# Crystals that contain aluminium: band gaps

I ran optB88-vdW calculations in VASP for 13 crystals that contain aluminium, and the table collects the resulting band gaps. The atomic positions and cells had been relaxed with PBEsol before I ran these calculations. Unlike the other values, the mean atomic mass comes straight from the chemical formula.

```
crystal        structure  band gap (eV)  mean atomic mass (u)
AlIn2SbAs2          Imm2           0.00                    88
Al5InSb6            Pmm2           1.00                    82
TaAl6W             P-6m2           0.00                    66
TiNbAl5Cu2Rh5       P4mm           0.00                    66
AlCo4Ge3              R3           0.00                    60
AlGaAg2S4            I-4           1.45                    55
AlCo2Cu2            Imm2           0.00                    54
NbAl3             I4/mmm           0.00                    43
Sc2AlIn2N5           R3m           1.82                    42
ScAlInN3            P3m1           1.74                    38
Y2Al3Ga3N8            Pm           2.37                    36
Al3GaS6              R-3           1.28                    34
ScAlO3               R3c           4.76                    24
```

I see a general tendency for the band gap to be smaller when the mean atomic mass is higher. It is a tendency, not a law. Al5InSb6 and AlCo2Cu2 break the pattern. With 82 u, Al5InSb6 has the higher mean atomic mass (against 54 u for AlCo2Cu2), while its band gap of 1.00 eV is larger than the 0.00 eV of AlCo2Cu2. If I separate the 3 crystals that contain scandium from the others, their mean band gap comes to 2.77 eV, compared with 0.61 eV.